**Results for crystals of space group Fm-3m that contain oxygen: effective electron mass and lattice parameter a**

This table gives the effective electron mass and lattice parameter a of 12 crystals of space group Fm-3m that contain oxygen. The values are results of calculations with r2SCAN in VASP.

| crystal | electron mass (mₑ) | a (Å) |
|---|---|---|
| SrCaSn2O6 | 0.2 | 8.0913 |
| NaLaSn2O6 | 0.2 | 8.0635 |
| MgSn2TeO6 | 0.3 | 7.9289 |
| KTi2BiO6 | 0.3 | 7.7934 |
| Sr2TiPbO6 | 0.4 | 8.1396 |
| Cs2TaNbO6 | 0.4 | 8.2393 |
| BaCaHf2O6 | 0.5 | 8.2370 |
| BaSrZr2O6 | 0.5 | 8.3585 |
| Ba2SrSeO6 | 0.5 | 8.3873 |
| Ca2ScTaO6 | 0.6 | 8.0231 |
| La2ScAlO6 | 0.6 | 7.8227 |
| Sr2ZrTiO6 | 0.6 | 8.0581 |

No clear connection between the lattice parameter a and the effective electron mass can be seen here. The lattice parameter a reaches its maximum for Ba2SrSeO6 and its minimum for KTi2BiO6. The two values are 8.3873 Å and 7.7934 Å. Consider the 3 crystals that contain barium. Their mean lattice parameter a is 8.3276 Å. The remaining crystals average 8.0178 Å.